# Comparison of mean nearest-neighbour distances across crystals of space group Pmc2_1

Calculations with PET-MAD-S 1.6 in UPET gave the mean nearest-neighbour distances of the 11 crystals of space group Pmc2_1 shown below. Mean atomic mass is determined by the formula and was not calculated.

\begin{tabular}{lrr}
\hline
crystal & mean atomic mass (u) & mean nearest-neighbour distance (Å) \\
\hline
Bi2SeSI2 & 130.5 & 2.8439 \\
HfPtSi2 & 107.4 & 2.5397 \\
MgZnTe2 & 86.2 & 2.6849 \\
Pd2SiGe & 78.4 & 2.4640 \\
NiPtSi2 & 77.5 & 2.3190 \\
ZrHfB2 & 72.8 & 2.1737 \\
GaAlAs2 & 61.6 & 2.4548 \\
Zn2SeS & 60.4 & 2.3682 \\
Ni3PtSi4 & 60.4 & 2.2937 \\
TaSbO5 & 54.7 & 1.8877 \\
SrCaH4 & 22.0 & 2.3498 \\
\hline
\end{tabular}

Where the mean atomic mass is higher, the mean nearest-neighbour distance is mostly larger too. An exception is ZrHfB2. With a higher mean atomic mass than SrCaH4 (72.8 u and 22.0 u), it has the smaller mean nearest-neighbour distance (2.1737 Å and 2.3498 Å). Of all entries, Bi2SeSI2 has the largest mean nearest-neighbour distance, at 2.8439 Å. TaSbO5 has the smallest, at 1.8877 Å.